# Ionisation energy, minimum direct gap and electron affinity for films with (11-20) faces

Here is what I got for 8 films with (11-20) faces. The table lists their ionisation energy, minimum direct gap and electron affinity, all calculated with PBEsol+D3 in SIESTA 5.4.2. The structures were relaxed beforehand with PBEsol, not with the method used for these values.

| crystal | crystal structure | film | ionisation energy (eV) | minimum direct gap (eV) | electron affinity (eV) |
|---|---|---|---|---|---|
| AlIn3P4(11-20) | P3m1 | 10.2 Å | 5.3 | 1.68 | 3.8 |
| CsLuS2(11-20) | P6_3/mmc | 3.9 Å | 4.8 | 2.92 | 1.9 |
| Al4GaP5(11-20) | R3m | 7.7 Å | 5.5 | 1.46 | 4.3 |
| GaSb(11-20) | wurtzite | 8.6 Å | 4.7 | 1.37 | 3.7 |
| Mg3P2(11-20) | P-3m1 | 10.3 Å | 4.2 | 0.84 | 3.4 |
| GaAlN2(11-20) | P3m1 | 6.3 Å | 5.9 | 2.32 | 3.5 |
| Al2O3(11-20) | R-3c | 9.5 Å | 7.0 | 3.21 | 3.8 |
| LaGaO3(11-20) | R-3c | 11.1 Å | 6.2 | 2.74 | 3.5 |

Crystals with a higher ionisation energy mostly have a larger minimum direct gap as well, though not in every case. It doesn't hold for every pair. For Al4GaP5(11-20) I get an ionisation energy of 5.5 eV and a minimum direct gap of 1.46 eV, for CsLuS2(11-20) an ionisation energy of 4.8 eV and a minimum direct gap of 2.92 eV, so Al4GaP5(11-20) has the higher ionisation energy but its minimum direct gap is smaller. Al2O3(11-20) has the highest ionisation energy in the table at 7.0 eV, and Mg3P2(11-20) has the lowest ionisation energy at 4.2 eV.